Computed minimum direct gaps for a set of crystals that contain cadmium

For 7 crystals that contain cadmium, the minimum direct gaps were calculated with GLLB-SC, using GPAW. The results are gathered in the table below. These calculations start from structures that had been relaxed with PBEsol, not with the method used for the values themselves. Unlike the other columns, the mean atomic mass does not come from the calculations but from the formula of each crystal.

<table>
<tr><th>crystal</th><th>mean atomic mass (u)</th><th>minimum direct gap (eV)</th></tr>
<tr><td>CdSe2 (Pa-3)</td><td>90.1</td><td>1.525</td></tr>
<tr><td>Zn2CdO3 (Immm)</td><td>48.5</td><td>1.858</td></tr>
<tr><td>Zn2CdTe2Se (P3m1)</td><td>96.2</td><td>0.725</td></tr>
<tr><td>Zn3CdTe4 (Pm)</td><td>102.4</td><td>1.780</td></tr>
<tr><td>CdHg2Te3 (C2)</td><td>149.4</td><td>1.001</td></tr>
<tr><td>Mg3CdS4 (P-43m)</td><td>39.2</td><td>4.899</td></tr>
<tr><td>Ga2CdSe4 (I-4)</td><td>81.1</td><td>2.525</td></tr>
</table>

There is a tendency in the table for the mean atomic mass to be lower where the minimum direct gap is larger. An exception is Zn3CdTe4. Its minimum direct gap (1.780 eV) is larger than that of CdSe2 (1.525 eV), while its mean atomic mass (102.4 u) is higher than that of CdSe2 (90.1 u). If we take the 3 crystals that contain tellurium, their mean minimum direct gap is 1.169 eV. For the remaining crystals it is 2.702 eV.